**Calculated Debye temperature and density across crystals of three elements**

Using the unnamed code with r2SCAN, we calculated the Debye temperature and density of 13 crystals of three elements, and the results are collected in the table.

<table>
<tr><th>crystal</th><th>structure</th><th>elastic Debye temperature (K)</th><th>density (g/cm³)</th></tr>
<tr><td>TaNb3N4</td><td>P-6m2</td><td>698.8</td><td>10.06</td></tr>
<tr><td>PdPt3Te8</td><td>R-3</td><td>204.1</td><td>9.65</td></tr>
<tr><td>Zr3RuN4</td><td>I4/mmm</td><td>564.6</td><td>7.72</td></tr>
<tr><td>NbWSi4</td><td>Cmmm</td><td>645.5</td><td>7.70</td></tr>
<tr><td>ZrNiGe</td><td>half-Heusler</td><td>447.4</td><td>7.36</td></tr>
<tr><td>ZnHg4S5</td><td>I-4m2</td><td>182.0</td><td>6.94</td></tr>
<tr><td>HgZnTe2</td><td>P-4m2</td><td>172.9</td><td>6.79</td></tr>
<tr><td>GaIn3N4</td><td>P-43m</td><td>425.4</td><td>6.75</td></tr>
<tr><td>YGaO3</td><td>R3c</td><td>525.4</td><td>6.13</td></tr>
<tr><td>InAgSe2</td><td>P-4m2</td><td>172.5</td><td>5.64</td></tr>
<tr><td>SiGe6Sn5</td><td>P31m</td><td>294.6</td><td>5.36</td></tr>
<tr><td>VCrB4</td><td>Pmma</td><td>1090.2</td><td>5.18</td></tr>
<tr><td>ThK2F6</td><td>P-62m</td><td>279.3</td><td>4.95</td></tr>
</table>

Among all entries, TaNb3N4 shows the highest density (10.06 g/cm³) and ThK2F6 the lowest (4.95 g/cm³). In this set, knowing the Debye temperature of a crystal says little about its density. Mean density: 8.18 g/cm³ for the 3 crystals that contain nitrogen, 6.57 g/cm³ for the others.